## Table of degree of spin polarisation near the Fermi level, density of states near the Fermi level, volume per atom and maximum atomic spin moment for crystals that contain cobalt

This table gives degree of spin polarisation near the Fermi level, density of states near the Fermi level, volume per atom and maximum atomic spin moment for 9 crystals that contain cobalt, all values calculated with revPBE in SIESTA 5.4.2. Whether each of these crystals can be made is not shown by such calculations. Some of them exist only on paper.

```json
[
  {"crystal": "Co4Si3Ge", "structure": "Pm", "degree of spin polarisation (%)": 25.0, "DOS within 0.2 eV of the Fermi level (states/eV per atom)": 0.469, "volume per atom (Å³)": 12.3, "max. spin moment of an atom (μB)": 0.43},
  {"crystal": "Sr2MnCoO5", "structure": "P4/mmm", "degree of spin polarisation (%)": 71.0, "DOS within 0.2 eV of the Fermi level (states/eV per atom)": 0.656, "volume per atom (Å³)": 13.0, "max. spin moment of an atom (μB)": 3.17},
  {"crystal": "TiAlCoPt", "structure": "Pmmm", "degree of spin polarisation (%)": 32.6, "DOS within 0.2 eV of the Fermi level (states/eV per atom)": 0.661, "volume per atom (Å³)": 14.4, "max. spin moment of an atom (μB)": 1.16},
  {"crystal": "TiCo2Mo", "structure": "Heusler", "degree of spin polarisation (%)": 43.9, "DOS within 0.2 eV of the Fermi level (states/eV per atom)": 0.715, "volume per atom (Å³)": 13.7, "max. spin moment of an atom (μB)": 1.45},
  {"crystal": "CoCu2", "structure": "P-3m1", "degree of spin polarisation (%)": 59.0, "DOS within 0.2 eV of the Fermi level (states/eV per atom)": 0.770, "volume per atom (Å³)": 11.9, "max. spin moment of an atom (μB)": 1.66},
  {"crystal": "HfCo3P2", "structure": "P6/mmm", "degree of spin polarisation (%)": 34.0, "DOS within 0.2 eV of the Fermi level (states/eV per atom)": 0.834, "volume per atom (Å³)": 12.6, "max. spin moment of an atom (μB)": 0.30},
  {"crystal": "HfAl2Co3", "structure": "P6/mmm", "degree of spin polarisation (%)": 46.4, "DOS within 0.2 eV of the Fermi level (states/eV per atom)": 0.895, "volume per atom (Å³)": 13.9, "max. spin moment of an atom (μB)": 0.36},
  {"crystal": "CoNi3PdPt3", "structure": "P-4m2", "degree of spin polarisation (%)": 63.2, "DOS within 0.2 eV of the Fermi level (states/eV per atom)": 1.217, "volume per atom (Å³)": 13.6, "max. spin moment of an atom (μB)": 2.04},
  {"crystal": "Co2Cu", "structure": "P4/mmm", "degree of spin polarisation (%)": 79.6, "DOS within 0.2 eV of the Fermi level (states/eV per atom)": 1.482, "volume per atom (Å³)": 14.0, "max. spin moment of an atom (μB)": 1.78}
]
```

Crystals with a higher degree of spin polarisation near the Fermi level generally have a larger maximum atomic spin moment. HfCo3P2 departs from this: its degree of spin polarisation near the Fermi level is higher than that of Co4Si3Ge (34.0 % against 25.0 %), yet its maximum atomic spin moment is smaller (0.30 μB against 0.43 μB). A second deviation occurs between HfAl2Co3 and TiAlCoPt, where the higher degree of spin polarisation near the Fermi level belongs to HfAl2Co3 (46.4 % against 32.6 %) but the maximum atomic spin moment of HfAl2Co3, 0.36 μB, is smaller than that of TiAlCoPt, 1.16 μB. The largest maximum atomic spin moment, 3.17 μB, belongs to Sr2MnCoO5, the smallest, 0.30 μB, to HfCo3P2.